Each row of the table below is one of 7 crystals of space group Imm2. The columns give the bulk modulus, shear modulus, mean nearest-neighbour distance and minimum optical phonon frequency, which we calculated with PET-OMat-S in UPET 0.3.1.

```
crystal    bulk modulus (GPa)  shear modulus (GPa)  mean nearest-neighbour distance (Å)  min. optical phonon at Γ (cm⁻¹)
Ta5NbC3N3                 286               160.36                               2.1182                           134.41
NiPtMo                    244               103.42                               2.6473                           129.96
YHfCo11                   151                63.14                               2.4123                            83.72
GaInBP3                    88                49.13                               2.2519                            71.08
Si5Ge                      83                57.95                               2.3732                           122.10
BeCd2Se2S                  54                22.66                               2.3519                            43.62
Ga3BiSbP                   47                28.09                               2.5848                            42.27
```

Of all the crystals, NiPtMo had the largest mean nearest-neighbour distance (2.6473 Å), while Ta5NbC3N3 had the smallest (2.1182 Å). We looked for a trend between the bulk modulus and the mean nearest-neighbour distance and did not find one in this table.